## Results for crystals that contain nitrogen: shear modulus and bulk modulus

Calculated values of shear modulus and bulk modulus are given below for 13 crystals that contain nitrogen. All calculations were performed with PBE in the unnamed plane-wave code.

| crystal | shear modulus (GPa) | bulk modulus (GPa) |
|---|---|---|
| Ga6PN5 (P31m) | 88 | 146.8 |
| CaCdAg4I2N2 (I4/mmm) | 14 | 62.4 |
| WMoN2 (P-3m1) | 232 | 364.4 |
| AlGaIn2N4 (Pm) | 76 | 149.3 |
| Ca6GaN5 (P6_3/mcm) | 28 | 71.1 |
| TaNbCN (Pmm2) | 184 | 300.4 |
| GaIn2N3 (Cmc2_1) | 64 | 134.6 |
| Sc3Al2GaN6 (R3) | 63 | 152.9 |
| Sc3AlN4 (C2/m) | 146 | 204.9 |
| Al2InN3 (Cmc2_1) | 95 | 168.1 |
| ZrHfN2 (P4/nmm) | 153 | 256.2 |
| ZnSiN2 (P3m1) | 92 | 166.6 |
| La4Se3N2 (Pnnm) | 30 | 55.9 |

Where the bulk modulus is higher, the shear modulus is usually higher too. Not all crystals follow this pattern. For Sc3Al2GaN6, the bulk modulus is 152.9 GPa and thus higher than the 146.8 GPa of Ga6PN5, while the shear modulus of Sc3Al2GaN6 (63 GPa) is lower than that of Ga6PN5 (88 GPa). The bulk modulus ranges from 55.9 GPa for La4Se3N2 to 364.4 GPa for WMoN2.

Whether all of these crystals can be made is not shown by calculations of this kind, and some exist only on paper.